### Calculated density of states near the Fermi level and Fermi velocity of crystals of space group Cmcm

The table below lists the density of states near the Fermi level and Fermi velocity of 11 crystals of space group Cmcm, calculated at the PBE level with FLEUR. The crystal structures were relaxed beforehand with PBEsol. Mean atomic mass is included for reference. It is set by the formula and is not a calculated quantity.

| crystal | mean atomic mass (u) | DOS within 0.2 eV of the Fermi level (states/eV per atom) | mean Fermi velocity (×10⁵ m/s) |
|---|---|---|---|
| GdGa | 113 | 0.8 | 2.96 |
| Co | 59 | 1.1 | 3.05 |
| Pd | 106 | 1.6 | 3.28 |
| CaSi | 34 | 0.5 | 3.73 |
| SrBi | 148 | 0.7 | 4.19 |
| ScSi | 37 | 0.5 | 4.30 |
| CaSn | 79 | 0.5 | 4.33 |
| SrPb | 147 | 0.4 | 4.47 |
| ZrSi | 60 | 0.3 | 4.91 |
| MoB | 53 | 0.4 | 5.85 |
| WC | 98 | 0.4 | 7.12 |

A higher Fermi velocity tends to go with a lower density of states near the Fermi level, although not in every case. This does not hold for every pair. Pd has the higher Fermi velocity (3.28 ×10⁵ m/s against 2.96 ×10⁵ m/s for GdGa), yet its density of states near the Fermi level is higher: 1.6 states/eV per atom against 0.8 states/eV per atom. Another departure from the trend is seen with WC and ZrSi. The Fermi velocity of WC is higher than that of ZrSi (7.12 ×10⁵ m/s against 4.91 ×10⁵ m/s), but the density of states near the Fermi level of WC is higher, at 0.4 states/eV per atom compared with 0.3 states/eV per atom. The Fermi velocity ranges from 2.96 ×10⁵ m/s for GdGa to 7.12 ×10⁵ m/s for WC.